The table below lists the formation energy, effective electron mass and effective hole mass of 12 crystals of space group Pm, all calculated with r2SCAN in the unnamed code.

| crystal | formation energy (eV/atom) | electron mass (mₑ) | hole mass (mₑ) |
|---|---|---|---|
| In4As3P | -0.375 | 0.027 | 0.08 |
| Al3GaSb2AsP | -0.402 | 0.347 | 0.26 |
| AlGaInBP4 | -0.322 | 0.447 | 0.27 |
| Ga7BN8 | -0.644 | 0.222 | 0.53 |
| Fe2TeSe3 | -0.210 | 1.884 | 0.58 |
| BaZnSeO | -1.868 | 0.441 | 0.65 |
| MgScGaSnN4 | -0.819 | 0.238 | 0.75 |
| Gd3YSc4O12 | -3.822 | 2.363 | 1.05 |
| Cs3RbPb4Br12 | -1.607 | 0.692 | 1.55 |
| HfTiSiGeO8 | -2.852 | 1.148 | 1.74 |
| HfSiSn2O8 | -2.485 | 0.345 | 1.78 |
| HfTi2SiO8 | -3.229 | 1.226 | 1.88 |

The formation energy is highest for Fe2TeSe3, at -0.210 eV/atom, and lowest for Gd3YSc4O12, at -3.822 eV/atom. If we order the crystals by effective hole mass, the formation energy mostly decreases along the list, so a larger effective hole mass tends to come with a lower formation energy. Fe2TeSe3 and Al3GaSb2AsP go against this tendency. Fe2TeSe3 has the larger effective hole mass (0.58 mₑ against 0.26 mₑ), yet its formation energy is higher: -0.210 eV/atom against -0.402 eV/atom. Averaging the formation energy over the 5 crystals that contain oxygen gives -2.851 eV/atom, compared with -0.626 eV/atom for the rest.